## Results for crystals that contain arsenic: mean nearest-neighbour distance and density

This table gives the mean nearest-neighbour distance and density of 21 crystals that contain arsenic as calculated with LDA in SIESTA. No calculation enters the mean atomic mass, which follows from the composition given by each formula.

| crystal | mean nearest-neighbour distance (Å) | density (g/cm³) | mean atomic mass (u) |
|---|---|---|---|
| Ga2In3AsP4 (R3m) | 2.455 | 4.82 | 68.3 |
| Ga2In2AsP3 (Pmm2) | 2.422 | 4.85 | 67.1 |
| Mg3AsP (Pmm2) | 2.605 | 2.63 | 35.8 |
| Ga4As3P (R3m) | 2.407 | 5.08 | 66.8 |
| AlIn5Sb4As2 (Cm) | 2.644 | 5.58 | 103.2 |
| GaAs (wurtzite) | 2.438 | 5.37 | 72.3 |
| SrZn2As2 (P-3m1) | 2.624 | 5.76 | 73.6 |
| AlGa2InAsP3 (Cm) | 2.390 | 4.27 | 56.1 |
| In2AsN (P3m1) | 2.284 | 6.29 | 79.6 |
| GaAlAs2 (R-3m) | 2.627 | 5.56 | 61.6 |
| As2Se3 (R-3m) | 2.677 | 5.69 | 77.4 |
| Ta2Nb3As5 (R-3m) | 2.596 | 9.56 | 101.5 |
| AlGaAsP (R3m) | 2.379 | 3.95 | 50.7 |
| In3AgAs2Se2 (P-4m2) | 2.606 | 5.74 | 95.0 |
| SiPbAs2 (R3m) | 2.455 | 5.70 | 96.3 |
| ZnSnAs2 (I-42d) | 2.475 | 5.65 | 83.5 |
| GaIn2As2P (P3m1) | 2.486 | 5.28 | 80.0 |
| AlIn3SbAsP2 (Ima2) | 2.496 | 4.93 | 78.8 |
| GaIn5As2N4 (Cm) | 2.158 | 6.53 | 70.8 |
| Li4AsI (I4/mmm) | 2.782 | 2.97 | 38.3 |
| AlGaIn2As4 (Cm) | 2.489 | 5.17 | 78.3 |

No crystal here exceeds Ta2Nb3As5 in density, which reaches 9.56 g/cm³, and none falls below Mg3AsP, which comes to 2.63 g/cm³. As a rule, where the density is higher, the mean atomic mass is higher too. GaIn5As2N4 and AlIn5Sb4As2 go against this tendency: GaIn5As2N4 has the higher density (6.53 g/cm³ against 5.58 g/cm³), yet its mean atomic mass is lower, 70.8 u against 103.2 u. The lower density of AlIn5Sb4As2 comes from the space its atoms occupy. Its volume per atom is 30.718 Å³, while that of GaIn5As2N4 is 17.998 Å³, and this more than makes up for the heavier atoms of AlIn5Sb4As2. With a density of 5.58 g/cm³ for AlIn5Sb4As2 and 5.56 g/cm³ for GaAlAs2, the two crystals are almost alike in this respect, yet their mean atomic mass differs markedly, 103.2 u compared with 61.6 u. The 8 crystals that contain phosphorus have a mean density of 4.48 g/cm³, the others one of 5.81 g/cm³. The densities here are likely to be slightly too high, since LDA usually gives volumes slightly smaller than measured.